Table of band gaps for crystals of three elements

I calculated the band gaps of 9 crystals of three elements with LAK, using VASP 6.6.1, and collected the results in the following table. The crystal structures used here had been relaxed beforehand with PBE. The mean atomic mass in the table was not a result of the calculations but followed directly from the formula of each crystal.

```
crystal	band gap (eV)	mean atomic mass (u)
RbAu2Br3 (Cmcm)	1.8	119.9
SnPb6S7 (R-3m)	0.9	113.3
Cd4Se3S (Pm-3m)	0.4	89.8
Rb3PtO2 (P4_2/mnm)	0.0	80.6
MgNb2Se6 (P4_2/mnm)	0.0	76.0
SrMg2Sb2 (P-3m1)	1.4	76.0
Ni2RuGe (Heusler)	0.0	72.8
Mn3SnN (P-4m2)	0.0	59.5
TiGeO4 (I4_1md)	2.0	30.7
```

No clear relation between mean atomic mass and band gap could be seen in this table.